We calculated the effective electron mass, band gap, mean nearest-neighbour distance and density of 7 crystals that contain oxygen with PBE, using GPAW 26.7.0, and collect the results in the table below. It is well established that PBE tends to give band gaps smaller than those measured.

| crystal | electron mass (mₑ) | band gap (eV) | mean nearest-neighbour distance (Å) | density (g/cm³) |
|---|---|---|---|---|
| TiSnPb2O6 (Fm-3m) | 0.30 | 2.525 | 2.16 | 8.512 |
| HfSnPb2O6 (R3m) | 0.36 | 3.012 | 2.14 | 9.245 |
| Ba3V2CdO9 (P-3m1) | 1.61 | 1.363 | 2.09 | 6.163 |
| HfTiMn2O6 (R3) | 2.20 | 1.446 | 2.01 | 6.132 |
| SrMoGeO6 (P312) | 0.81 | 1.877 | 2.00 | 4.709 |
| NaCu7O4 (C2/m) | 1.47 | 0.773 | 1.89 | 5.174 |
| SiGe3O8 (P3m1) | 0.38 | 2.815 | 1.69 | 2.501 |

In general, the effective electron mass decreases as the band gap increases, so that a larger band gap mostly goes with a smaller effective electron mass. This trend is not without exceptions. HfTiMn2O6 has a larger band gap than NaCu7O4 (1.446 eV against 0.773 eV), yet its effective electron mass is larger (2.20 mₑ against 1.47 mₑ). The largest band gap in the table belongs to HfSnPb2O6 (3.012 eV) and the smallest band gap to NaCu7O4 (0.773 eV).